Transverse speed of sound, minimum optical phonon frequency and longitudinal speed of sound across a set of crystals of space group P2_1

The table below collects the transverse speed of sound, minimum optical phonon frequency and longitudinal speed of sound of 13 crystals of space group P2_1, all of them calculated with SevenNet-0 in SevenNet 0.13.0.

```
crystal   transverse speed of sound (km/s)  min. optical phonon at Γ (cm⁻¹)  longitudinal speed of sound (km/s)
PdRuGe2                               1.35                               54                               3.503
NiRuGe2                               1.24                               73                               4.087
Re2SiGe                               1.51                               57                               4.256
TiSiO4                                3.28                               35                               4.586
Fe2SiGe                               2.56                              101                               5.213
FeNiSiGe                              2.35                               97                               5.229
YTaO4                                 3.12                               91                               5.827
TiNbO4                                3.15                              107                               5.871
CrMoSi2                               2.19                               99                               5.877
CoRuSi2                               2.71                              106                               5.979
HfGeO4                                2.32                               13                               6.077
YNbO4                                 3.38                               75                               6.428
SiCO4                                 4.06                               49                               6.535
```

Among these crystals the minimum optical phonon frequency is highest for TiNbO4, at 107 cm⁻¹, and lowest for HfGeO4, at 13 cm⁻¹. The longitudinal speed of sound and the minimum optical phonon frequency of these crystals do not appear to be related in any clear way. CoRuSi2 and HfGeO4 have nearly the same longitudinal speed of sound, 5.979 km/s and 6.077 km/s, but their minimum optical phonon frequencies differ clearly, at 106 cm⁻¹ and 13 cm⁻¹.